With MACE-MPA-0 in MACE, the maximum shift of a host atom and defect formation energy were calculated for 8 point defects in crystals that contain iron. The results are listed in the table.

```
crystal    crystal structure                                              defect  max. shift of a host atom (Å)  defect formation energy (eV)
FeRu2Sn              Heusler                 Fe-on-Ru antisite, cell of 32 atoms                          0.055                         0.216
ThAl8Fe4              I4/mmm  Fe-on-Al antisite (14-fold site), cell of 26 atoms                          0.057                         0.861
Fe6CoPt                 R-3m                 Fe-on-Pt antisite, cell of 32 atoms                          0.087                         0.158
FeSi                   P2_13                 Si-on-Fe antisite, cell of 32 atoms                          0.190                         0.495
SrMg2FeH8              P-3m1                 Fe-on-Mg antisite, cell of 36 atoms                          0.217                         2.496
FeP                     Pnma                    N interstitial, cell of 33 atoms                          0.289                         2.092
Fe2CoNiB2               Fmm2                    C interstitial, cell of 37 atoms                          0.423                         2.581
Fe                       fcc                   Fe interstitial, cell of 28 atoms                          0.916                         4.133
```

The defect formation energy ranges from 0.158 eV for the Fe-on-Pt antisite in Fe6CoPt to 4.133 eV for the Fe interstitial in Fe. A tendency is seen between defect formation energy and maximum shift of a host atom. Where the defect formation energy is higher, the maximum shift of a host atom is mostly larger too. One exception is the Fe-on-Ru antisite in FeRu2Sn compared with the Fe-on-Pt antisite in Fe6CoPt: the Fe-on-Ru antisite in FeRu2Sn has the higher defect formation energy of the two (0.216 eV against 0.158 eV), yet its maximum shift of a host atom is smaller (0.055 Å against 0.087 Å).

The defect energies are for neutral defects, with atoms exchanged with the pure elements.